Ran 12 films with (100) faces in GPAW with PBEsol. The table lists the resulting ionisation energy and band gap. Geometry came from an earlier relaxation with PBE, not with the method used here.

| crystal | crystal structure | film | ionisation energy (eV) | band gap (eV) |
|---|---|---|---|---|
| MgTaNbO6(100) | P4_2nm | 7.2 Å | 7.99 | 2.552 |
| HfTiO4(100) | P-42_1m | 4.8 Å | 7.82 | 3.490 |
| ZrO2(100) | Pca2_1 | 10.6 Å | 7.14 | 3.687 |
| LiNO2(100) | Imm2 | 9.9 Å | 6.15 | 2.574 |
| Al6Ga4As5P5(100) | – | 8 Å, P at the surface | 5.42 | 1.200 |
| AuPS4(100) | I-4 | 16.4 Å | 5.36 | 0.191 |
| Ga6AsP5(100) | C2 | 17.6 Å | 5.24 | 0.981 |
| Ga2InAsP2(100) | Imm2 | 8.1 Å | 5.17 | 1.190 |
| GaIn2As3(100) | Imm2 | 6.4 Å | 4.92 | 0.485 |
| In3SbAsP(100) | Imm2 | 6.6 Å | 4.65 | 0.234 |
| MgCu2O3(100) | Pmmn | 8.1 Å | 4.58 | 0.166 |
| ScAlInN3(100) | – | 10 Å, Sc at the surface | 3.51 | 1.426 |

The ionisation energy of MgTaNbO6(100) is the highest here, 7.99 eV. That of ScAlInN3(100) is the lowest, 3.51 eV. Most crystals here follow one pattern. The larger the band gap, the higher the ionisation energy. A few break it. ScAlInN3(100) is an exception with respect to AuPS4(100). Its band gap is larger (1.426 eV against 0.191 eV), but its ionisation energy is lower (3.51 eV against 5.36 eV). Band gap is almost equal for MgTaNbO6(100) and LiNO2(100), at 2.552 eV and 2.574 eV. But ionisation energy is 7.99 eV for MgTaNbO6(100) and 6.15 eV for LiNO2(100). 5 crystals contain oxygen. Their mean ionisation energy is 6.74 eV. The others average 4.90 eV.